### Shear modulus and elastic constant C33 in crystals that contain carbon, calculated values

We tabulate the shear modulus and elastic constant C33 for 9 crystals that contain carbon. Every entry was calculated. The method is PET-OMat-S, and the program is UPET 0.3.1.

| crystal | structure | shear modulus (GPa) | C33 (GPa) |
|---|---|---|---|
| VBC | P-6m2 | 93.2 | 279 |
| Cd2Fe3Ni3C2 | P4mm | 68.0 | 285 |
| Ti2Si3C5 | P3m1 | 90.3 | 342 |
| V8Al2C3N3 | P3m1 | 145.4 | 381 |
| Zr2VCN2 | P-3m1 | 142.6 | 419 |
| PrRu3C2 | P6/mmm | 131.0 | 487 |
| TaNbWC3 | I4mm | 169.2 | 566 |
| Nb2W2C3 | I4/mmm | 158.8 | 566 |
| NbW2C2N | P3m1 | 240.2 | 824 |

Crystals with a higher elastic constant C33 mostly have a higher shear modulus as well. This is a tendency, not a strict rule. PrRu3C2 and V8Al2C3N3 go against this tendency. PrRu3C2 has the higher elastic constant C33, 487 GPa against 381 GPa. Yet its shear modulus is lower, 131.0 GPa against 145.4 GPa. The elastic constant C33 ranges from 279 GPa to 824 GPa. The low end is VBC. The high end is NbW2C2N.